## Table of minimum optical phonon frequency, lattice parameter a and maximum zone-centre phonon frequency without LO shift: crystals with the half-Heusler structure that contain silicon

Calculated with PBEsol in CP2K 2026.2: minimum optical phonon frequency, lattice parameter a and maximum zone-centre phonon frequency without LO shift of 11 crystals with the half-Heusler structure that contain silicon.

| crystal | min. optical phonon at Γ (cm⁻¹) | a (Å) | max. phonon at Γ, no LO shift (cm⁻¹) |
|---|---|---|---|
| HfPtSi | 186.77 | 6.043 | 274 |
| HfRuSi | 156.83 | 5.994 | 239 |
| TaPtSi | 174.48 | 5.957 | 256 |
| PtMoSi | 224.38 | 5.890 | 266 |
| IrMoSi | 252.02 | 5.816 | 304 |
| RuSiGe | 181.35 | 5.796 | 230 |
| HfNiSi | 247.78 | 5.728 | 316 |
| NiPdSi | 217.08 | 5.547 | 297 |
| TiNiSi | 307.00 | 5.521 | 348 |
| CoMoSi | 275.96 | 5.509 | 331 |
| VCoSi | 305.98 | 5.368 | 376 |

Sorting by minimum optical phonon frequency brings out an inverse trend. A higher minimum optical phonon frequency generally means a smaller lattice parameter a. The tendency does not always hold. For IrMoSi, the minimum optical phonon frequency is higher than for NiPdSi (252.02 cm⁻¹ against 217.08 cm⁻¹), and still its lattice parameter a is larger (5.816 Å against 5.547 Å).

HfPtSi has the largest lattice parameter a in the table, 6.043 Å. VCoSi has the smallest, 5.368 Å. Mean lattice parameter a: 5.963 Å for the 3 crystals that contain platinum, 5.660 Å for the others.